Computed change in volume per atom and distance to the site's neighbours of point defects in crystals that contain copper

Below are the change in volume per atom and distance to the site's neighbours of 8 point defects in crystals that contain copper. All values were calculated with AM05 using SIESTA 5.4.2.

```
crystal    crystal structure                      defect  change in volume (%)  mean distance to neighbours (Å)
LiCuAu                  Imma                    8.33% Al                -0.345                           3.0247
Al2Cu              CdI2 type                      25% Zn                -2.563                           2.7008
Cu2ZnSnS4                I-4  Lu-doped, cell of 32 atoms                 0.358                           2.5218
CuSnPF                P4/mmm                    12.5% Ag                 0.801                           2.3877
Na3CuO2                 Ibam  Cd-doped, cell of 24 atoms                 1.920                           2.3709
CuInS2                 I-42d                      25% Pt                 1.260                           2.3541
Cu2O                   Pn-3m   F-doped, cell of 24 atoms                 2.889                           1.9887
Sr2CuO4               I4/mmm   N-doped, cell of 35 atoms                 0.884                           1.8315
```

Of all entries, LiCuAu with 8.33% Al has the largest distance to the site's neighbours, at 3.0247 Å, and N-doped Sr2CuO4 the smallest, at 1.8315 Å. In most cases, the crystals whose change in volume per atom is larger have a smaller distance to the site's neighbours. Not every pair follows this. For Cd-doped Na3CuO2, the change in volume per atom is larger than for N-doped Sr2CuO4 (1.920 % against 0.884 %), but the distance to the site's neighbours is larger (2.3709 Å against 1.8315 Å). A mean distance to the site's neighbours of 2.0637 Å is found for the 3 crystals that contain oxygen, against 2.5978 Å for the others.